Calculated longitudinal speed of sound, Debye temperature and Young's modulus for crystals that contain indium

What follows is a table of 9 crystals that contain indium. For each, the longitudinal speed of sound, Debye temperature and Young's modulus come from calculations with LDA, carried out in Quantum ESPRESSO 7.5.

| crystal | longitudinal speed of sound (km/s) | elastic Debye temperature (K) | Young's modulus (GPa) |
|---|---|---|---|
| AlInAg2Te4 (I-4) | 3.58 | 181.7 | 46 |
| In2AsP (P-4m2) | 4.42 | 264.9 | 78 |
| LiIn2Ir (Heusler) | 4.17 | 267.9 | 122 |
| GaInAs2 (P-4m2) | 4.44 | 278.3 | 86 |
| In3AsP2 (I-4m2) | 4.60 | 279.0 | 83 |
| ScInO3 (P6_3/mmc) | 6.90 | 491.8 | 173 |
| YScGaInN4 (P2/m) | 6.82 | 513.9 | 215 |
| ScInN2 (C2/m) | 7.35 | 615.9 | 300 |
| InB2N3 (P3m1) | 8.35 | 744.7 | 314 |

As a rule of thumb, the Debye temperature follows the longitudinal speed of sound here. A crystal whose longitudinal speed of sound is higher mostly has a Debye temperature that is higher. Compare In2AsP and LiIn2Ir: the longitudinal speed of sound is higher for In2AsP (4.42 km/s, against 4.17 km/s), while the Debye temperature is lower (264.9 K, against 267.9 K). Of all the crystals in the table, InB2N3 has the highest longitudinal speed of sound, at 8.35 km/s, and AlInAg2Te4 has the lowest, at 3.58 km/s.